Computed linear thermal expansion coefficient at 300 K, heat capacity at 300 K and density for crystals that contain zinc

The following table gives calculated values for 10 crystals that contain zinc. The linear thermal expansion coefficient at 300 K, heat capacity at 300 K and density were computed with PET-OMAD-S, and all runs were performed with UPET 0.3.1.

```
crystal     structure  linear thermal expansion at 300 K (×10⁻⁶/K)  isobaric heat capacity at 300 K (J/(K·mol of atoms))  density (g/cm³)
Li4Zn4As3P      P-43m                                         16.3                                                  22.9            4.574
ZnCu2GeSe4      I-42m                                          7.4                                                  23.8            5.641
Li4Zn4AsP3      P-43m                                         15.7                                                  22.4            4.050
Li4Zn4PN3       P-43m                                         18.6                                                  20.7            4.590
LiZn            Fd-3m                                         27.5                                                  23.0            4.329
MgZn3O4            Cm                                          3.4                                                  19.8            4.988
Li2ZnCdAs2      P-4m2                                         18.9                                                  23.6            5.102
ZnCdTe2           R3m                                          6.9                                                  24.3            5.785
Zn2SeS          P-4m2                                          7.0                                                  23.2            4.840
ZnCdSe2          P3m1                                          6.9                                                  24.0            5.533
```

Crystals with a higher density tend to have a higher heat capacity at 300 K as well, although the relation is not strict. MgZn3O4 and LiZn form an exception: the higher density belongs to MgZn3O4 (4.988 g/cm³, compared with 4.329 g/cm³), whereas its heat capacity at 300 K (19.8 J/(K·mol of atoms)) is lower than that of LiZn (23.0 J/(K·mol of atoms)).